Band gaps for a set of crystals of space group P-1

Below you will find 11 crystals of space group P-1, together with their band gaps. These numbers were calculated using SIESTA 5.4.2 and vdW-DF-C09. Note for beginners: the structures were not relaxed with the same method. That step was done beforehand with PBEsol. Only the mean atomic mass column was not calculated in this way: it is taken from the formula.

```
crystal,band gap (eV),mean atomic mass (u)
V2NiO6,0.567,28.51
LuAgSb4O12,0.000,53.44
NiP2O6,0.708,24.07
LuTa4AgO12,2.355,66.59
Nb2NiO6,0.788,37.83
LuV4AgO12,1.503,37.70
SiGe2SnO8,1.589,35.00
LuNb4AgO12,2.277,47.03
Ta2NiO6,0.838,57.40
TiTaNbVSe8,0.000,83.70
LuAgAs4O12,0.569,43.03
```

If you compare the mean atomic mass with the band gap, you will not find any clear pattern here. For LuV4AgO12 1.503 eV, LuNb4AgO12 2.277 eV, LuTa4AgO12 2.355 eV, where a single element moves down its group, the band gap rises steadily from one crystal to the next.